Computed electron affinity, minimum direct gap, ionisation energy and surface energy of films that contain oxygen

The table below lists the electron affinity, minimum direct gap, ionisation energy and surface energy of 9 films that contain oxygen, all calculated with PBE in GPAW 26.7.0.

```
crystal          crystal structure    film  electron affinity (eV)  minimum direct gap (eV)  ionisation energy (eV)  surface energy (J/m²)
TiGeO4(010)                   Cmmm   9.8 Å                   6.703                     0.74                     7.4                   0.97
SnO2(001)                     Pa-3   7.8 Å                   6.541                     0.71                     7.2                   1.41
CdMoSnO6(11-20)               P312  10.7 Å                   5.493                     1.90                     7.4                   0.71
Ta2O5(110)                    Cmmm  11.1 Å                   4.148                     2.78                     6.5                   0.59
NaVO3(001)                    C2/c  11.2 Å                   4.021                     2.92                     6.9                   0.41
ScInO3(0001)                   R-3   4.8 Å                   3.312                     2.05                     5.4                   1.11
TaNO(010)                   P2_1/c  10.1 Å                   2.593                     0.66                     3.2                   2.98
Mg3ZnO4(110)                P4/mmm   8.5 Å                   2.525                     2.72                     4.9                   0.79
Y2O3(0001)                    R-3c  10.1 Å                   1.214                     2.42                     3.5                   1.38
```

Broadly speaking, crystals whose surface energy is higher mostly have a smaller minimum direct gap. Comparing Y2O3(0001) and TiGeO4(010) shows an exception. The surface energy is higher for Y2O3(0001) (1.38 J/m²) than for TiGeO4(010) (0.97 J/m²). The minimum direct gap, however, is larger for Y2O3(0001) (2.42 eV) than for TiGeO4(010) (0.74 eV). TaNO(010) has the highest surface energy in the table, at 2.98 J/m², while NaVO3(001) has the lowest surface energy, at 0.41 J/m².